The table lists the lattice parameter c and mean nearest-neighbour distance of 8 crystals with the wurtzite structure, calculated with LAK in VASP 6.6.1.

```
crystal  c (Å)  mean nearest-neighbour distance (Å)
BN        4.23                                 1.57
SiGe      6.51                                 2.42
AlAs      6.66                                 2.48
GeC       5.37                                 2.00
GeSn      7.28                                 2.71
InAs      7.20                                 2.69
SiC       5.06                                 1.89
ZnO       5.27                                 2.00
```

The mean nearest-neighbour distance of GeSn, 2.71 Å, is the largest value in the table, and that of BN, 1.57 Å, is the smallest. The lattice parameter c and the mean nearest-neighbour distance tend to rise together: a larger lattice parameter c usually goes with a larger mean nearest-neighbour distance.